The following table holds results for 13 films with (11-20) faces that contain sulfur, namely their band gap, electron affinity and mean nearest-neighbour distance. These were computed with PBEsol in VASP.

```
crystal,crystal structure,film,band gap (eV),electron affinity (eV),mean nearest-neighbour distance (Å)
MgZnHgS3(11-20),P3m1,4.0 Å,2.76,3.594,2.28
Mg2Zn3Se2S3(11-20),R3m,5.9 Å,2.63,3.418,2.34
Zn2CdSeS2(11-20),P3m1,3.9 Å,2.42,3.571,2.31
Mg3TeSeS(11-20),P3m1,8.5 Å,2.31,3.449,2.50
Zn2Cd2TeS3(11-20),–,"8 Å, Te at the surface",2.16,3.672,2.37
MgZnCd2S4(11-20),P3m1,10.0 Å,2.08,3.953,2.39
Cd4HgS5(11-20),R3m,4.1 Å,1.86,3.977,2.45
Zn3Te2S(11-20),P3m1,8.3 Å,1.81,3.583,2.43
Zn4TeS3(11-20),P3m1,9.8 Å,1.68,3.605,2.32
Cd5Te4S(11-20),R3m,9.0 Å,1.40,4.009,2.68
CdPbSeS(11-20),R3m,8.2 Å,1.23,3.656,2.60
AgBiS2(11-20),R-3m,8.0 Å,0.78,3.942,2.47
B2CS(11-20),R3m,7.2 Å,0.49,4.275,1.64
```

As a general tendency, the band gap and the electron affinity move in opposite directions: crystals whose band gap is larger usually have a smaller electron affinity. This does not hold for Cd4HgS5(11-20) and CdPbSeS(11-20). Although Cd4HgS5(11-20) has the larger band gap of the two (1.86 eV against 1.23 eV), its electron affinity is larger, at 3.977 eV against 3.656 eV. The 4 crystals that contain magnesium have a mean band gap of 2.44 eV, against 1.54 eV for the rest. Looking at the band gap column, MgZnHgS3(11-20) comes out on top with 2.76 eV and B2CS(11-20) at the bottom with 0.49 eV.